### Table of Debye temperature, Poisson's ratio, volume per atom and estimated Vickers hardness for crystals that contain indium

Values of Debye temperature, Poisson's ratio, volume per atom and estimated Vickers hardness for 12 crystals that contain indium follow. They were calculated with PET-OMAD-S in UPET.

```
crystal      structure  elastic Debye temperature (K)  Poisson's ratio  volume per atom (Å³)  estimated Vickers hardness (GPa)
In5As2P2N          R3m                         258.48           0.3140                  24.4                               4.2
In7BAs8           Pmm2                         237.16           0.3095                  26.1                               3.8
In3BSb4          P-43m                         211.13           0.3080                  29.6                               3.4
In2SbAs         Pmn2_1                         204.25           0.3027                  31.3                               3.2
Al3GaIn8P12         P1                         324.03           0.2964                  23.6                               5.0
AlIn4P5            R3m                         312.89           0.2950                  24.4                               4.9
AlIn2Sb2P         P3m1                         236.67           0.2927                  29.5                               3.6
In7As2P5            C2                         272.04           0.2924                  26.2                               4.5
Ga2In2SbP3        Cmm2                         283.92           0.2902                  24.7                               4.6
Ga2In2SbAs3         Cm                         240.61           0.2888                  26.8                               3.9
InB3As4          P-43m                         404.01           0.2776                  17.0                               8.1
Ga3InB2As6        P3m1                         329.73           0.2709                  20.4                               6.0
```

In most cases a crystal with a larger volume per atom has a lower Debye temperature. The trend does not hold for Ga2In2SbP3 and In5As2P2N. Ga2In2SbP3 has the larger volume per atom, 24.7 Å³ against 24.4 Å³, but its Debye temperature is higher, 283.92 K against 258.48 K. The mean volume per atom is 28.4 Å³ among the 5 crystals that contain antimony and 23.2 Å³ among the others.